**Substitution energy and maximum gap near the Fermi level for a set of point defects in crystals that contain molybdenum**

Calculations with VASP at the PBEsol level have now been completed for 15 point defects in crystals that contain molybdenum, and the table gives their substitution energy and maximum gap near the Fermi level.

| crystal | crystal structure | defect | substitution energy (eV) | max. gap near the Fermi level (eV) |
|---|---|---|---|---|
| W3MoO12 | Pmm2 | Ta-doped, cell of 32 atoms | -0.6 | 0.64 |
| MoAsBr | – | Cl-doped, sheet, cell of 36 atoms | -0.6 | 0.73 |
| MnMoO4 | P2/c | W-doped, cell of 24 atoms | -0.6 | 0.50 |
| MoN2 | P6_3/mmc | Nb-doped, cell of 24 atoms | -0.3 | 0.87 |
| CaMo2PbO8 | I-4 | V-doped, cell of 24 atoms | 0.5 | 2.16 |
| MoTeS | – | Bi-doped, sheet, cell of 36 atoms | 1.4 | 1.06 |
| MoTe2 | – | Bi-doped, sheet, cell of 36 atoms | 1.5 | 1.02 |
| WMoO6 | Cmcm | V-doped, cell of 32 atoms | 1.6 | 0.29 |
| MoPO5 | P4/n | Ge-doped, cell of 28 atoms | 2.3 | 2.36 |
| MoO3 | P2_1/c | La-doped, cell of 32 atoms | 2.9 | 0.98 |
| MoBi6O12 | R-3 | S-doped, cell of 38 atoms | 3.0 | 1.61 |
| MoS2 | – | Fe-doped, sheet, cell of 36 atoms | 3.1 | 0.69 |
| CsMo3S3 | P6_3/m | Sb-doped, cell of 28 atoms | 3.6 | 0.48 |
| CsLiMoO4 | F-43m | Co-doped, cell of 28 atoms | 4.3 | 1.89 |
| WMoO4 | – | Ru-doped, sheet, cell of 36 atoms | 4.8 | 0.42 |

No clear connection between maximum gap near the Fermi level and substitution energy appears in these results. Averaged over the 3 crystals that contain tungsten, the maximum gap near the Fermi level is 0.45 eV, compared with 1.20 eV for all others. For maximum gap near the Fermi level, the range runs from 0.29 eV for V-doped WMoO6 up to 2.36 eV for Ge-doped MoPO5. Defect energies are given for neutral defects, with atoms exchanged with the pure elements.